### Table of distance to the site's neighbours, density of states near the Fermi level and change in volume per atom for point defects in crystals that contain germanium

The distance to the site's neighbours, density of states near the Fermi level and change in volume per atom given here for 9 point defects in crystals that contain germanium are calculated values, obtained with PBEsol in VASP.

```json
[
  {"crystal": "Ti4AlGeC2", "crystal structure": "P-6m2", "defect": "Sb-doped, cell of 32 atoms", "mean distance to neighbours (Å)": 2.924, "DOS within 0.4 eV of the Fermi level (states/eV per atom)": 0.402, "change in volume (%)": 1.364},
  {"crystal": "Ge3Sn2", "crystal structure": "Cm", "defect": "25% In", "mean distance to neighbours (Å)": 2.774, "DOS within 0.4 eV of the Fermi level (states/eV per atom)": 0.180, "change in volume (%)": -0.885},
  {"crystal": "ZrTiSiGe", "crystal structure": "Pm", "defect": "25% Al", "mean distance to neighbours (Å)": 2.708, "DOS within 0.4 eV of the Fermi level (states/eV per atom)": 0.421, "change in volume (%)": 1.372},
  {"crystal": "PdPt3Si3Ge", "crystal structure": "Pm", "defect": "16.7% Ga", "mean distance to neighbours (Å)": 2.664, "DOS within 0.4 eV of the Fermi level (states/eV per atom)": 0.232, "change in volume (%)": 0.448},
  {"crystal": "MoSiGe", "crystal structure": "I4mm", "defect": "Mn-doped, cell of 27 atoms", "mean distance to neighbours (Å)": 2.618, "DOS within 0.4 eV of the Fermi level (states/eV per atom)": 0.225, "change in volume (%)": -1.112},
  {"crystal": "Ge3Sn", "crystal structure": "P3m1", "defect": "Ga-doped, cell of 36 atoms", "mean distance to neighbours (Å)": 2.539, "DOS within 0.4 eV of the Fermi level (states/eV per atom)": 0.135, "change in volume (%)": -0.222},
  {"crystal": "SiGe2C", "crystal structure": "P3m1", "defect": "Sb-doped, cell of 36 atoms", "mean distance to neighbours (Å)": 2.452, "DOS within 0.4 eV of the Fermi level (states/eV per atom)": 0.186, "change in volume (%)": 2.228},
  {"crystal": "Co2Ge", "crystal structure": "Pnma", "defect": "12.5% As", "mean distance to neighbours (Å)": 2.427, "DOS within 0.4 eV of the Fermi level (states/eV per atom)": 1.044, "change in volume (%)": 0.106},
  {"crystal": "Ge7C", "crystal structure": "P3m1", "defect": "14.3% Ga", "mean distance to neighbours (Å)": 2.424, "DOS within 0.4 eV of the Fermi level (states/eV per atom)": 0.203, "change in volume (%)": -1.077}
]
```

The distance to the site's neighbours shows no clear dependence on the change in volume per atom among these crystals. Values of distance to the site's neighbours extend from 2.424 Å, calculated for Ge7C with 14.3% Ga, up to 2.924 Å, calculated for Sb-doped Ti4AlGeC2.